# Calculated electron affinity, ionisation energy and band gap of films with (11-20) faces

This table contains electron affinity, ionisation energy and band gap of 11 films with (11-20) faces, computed at the r2SCAN level with VASP 6.6.1. The geometries used here were obtained from an earlier relaxation with LDA.

| crystal | crystal structure | film | electron affinity (eV) | ionisation energy (eV) | band gap (eV) |
|---|---|---|---|---|---|
| SrAgAs(11-20) | P6_3/mmc | 6.7 Å | 3.9 | 4.06 | 0.2 |
| AlGa4As3P2(11-20) | R3m | 5.9 Å | 4.9 | 5.41 | 0.5 |
| AlGa2Sb3(11-20) | P3m1 | 8.6 Å | 4.0 | 4.83 | 0.8 |
| InSb(11-20) | wurtzite | 11.4 Å | 3.7 | 4.89 | 1.2 |
| ZnCdPF(11-20) | P-6m2 | 8.1 Å | 3.8 | 5.32 | 1.5 |
| Y2Ga5In3N10(11-20) | – | 8 Å, Y at the surface | 2.1 | 3.74 | 1.6 |
| Al2AsP(11-20) | P3m1 | 7.8 Å | 3.8 | 5.95 | 2.1 |
| MgZnSe2(11-20) | R3m | 6.1 Å | 3.2 | 6.03 | 2.8 |
| MgZn3CdS5(11-20) | R3m | 5.8 Å | 3.2 | 6.28 | 3.1 |
| Mg2SeS(11-20) | R3m | 14.2 Å | 2.9 | 6.51 | 3.6 |
| LiNbO3(11-20) | R3c | 5.1 Å | 2.9 | 6.91 | 4.0 |

The largest electron affinity in the table is found for AlGa4As3P2(11-20) (4.9 eV), the smallest for Y2Ga5In3N10(11-20) (2.1 eV). In general, the electron affinity is smaller where the band gap is larger.

Not all crystals follow this pattern. For MgZn3CdS5(11-20), the band gap is 3.1 eV and thus larger than the 1.6 eV of Y2Ga5In3N10(11-20), while the electron affinity of MgZn3CdS5(11-20) (3.2 eV) is larger than that of Y2Ga5In3N10(11-20) (2.1 eV). A mean electron affinity of 4.2 eV is found for the 3 crystals that contain aluminium. For the others, the mean is 3.2 eV.